# Density, volume per atom and net spin moment per atom of crystals of space group R-3m

For 7 crystals of space group R-3m, the density, volume per atom and net spin moment per atom were calculated with PBEsol in VASP and are given in the table.

```
crystal,density (g/cm³),volume per atom (Å³),net moment per atom (μB)
ScAl3Cu2O8,4.533,9.97,0.14
Fe6SiPb,9.750,12.14,1.38
Ti3CrCu2S8,4.046,16.98,0.19
FeS,5.579,13.08,0.00
BaMnF6,4.698,13.53,0.38
Fe2PI,7.270,15.39,0.48
Co2Ni2Pt,12.264,11.65,1.02
```

Where the density is higher, the net spin moment per atom is usually larger too. An exception is FeS: its density is higher than that of Ti3CrCu2S8 (5.579 g/cm³ against 4.046 g/cm³), yet its net spin moment per atom is smaller (0.00 μB against 0.19 μB). Fe6SiPb has the largest net spin moment per atom of the table, 1.38 μB, and FeS the smallest, 0.00 μB.